# Films that contain iron: mean nearest-neighbour distance and surface energy

For 10 films that contain iron we have calculated the mean nearest-neighbour distance and surface energy with EAM, and the runs were done in LAMMPS. The results are tabulated below.

| crystal | crystal structure | film | mean nearest-neighbour distance (Å) | surface energy (J/m²) |
|---|---|---|---|---|
| FeCu4(10-11) | R-3m | 8.8 Å | 2.4976 | 1.683 |
| FeNiPt(11-20) | P3m1 | 6.6 Å | 2.4969 | 2.465 |
| Fe2CoCu(110) | Pmmm | 8.3 Å | 2.4876 | 1.496 |
| FeCo4(110) | I4/mmm | 5.3 Å | 2.4820 | 1.998 |
| TiFe3Co2(100) | Cmmm | 4.0 Å | 2.4689 | 1.784 |
| Fe6Co5Ni(010) | Cmmm | 17.8 Å | 2.4424 | 1.740 |
| Fe2Co(010) | Fmmm | 6.0 Å | 2.4383 | 1.669 |
| Fe5Ni(100) | Cmmm | 4.0 Å | 2.4319 | 1.501 |
| Fe2Co5(100) | C2/m | 3.9 Å | 2.4309 | 2.208 |
| Fe2Ni3(100) | C2/m | 3.5 Å | 2.4073 | 1.756 |

For mean nearest-neighbour distance, the extremes are FeCu4(10-11) at 2.4976 Å and Fe2Ni3(100) at 2.4073 Å, the former being the largest and the latter the smallest in the set. In this table there is no clear relation between mean nearest-neighbour distance and surface energy. Mean nearest-neighbour distance hardly separates FeCu4(10-11) from FeNiPt(11-20) (2.4976 Å and 2.4969 Å), whereas surface energy does so clearly (1.683 J/m² and 2.465 J/m²).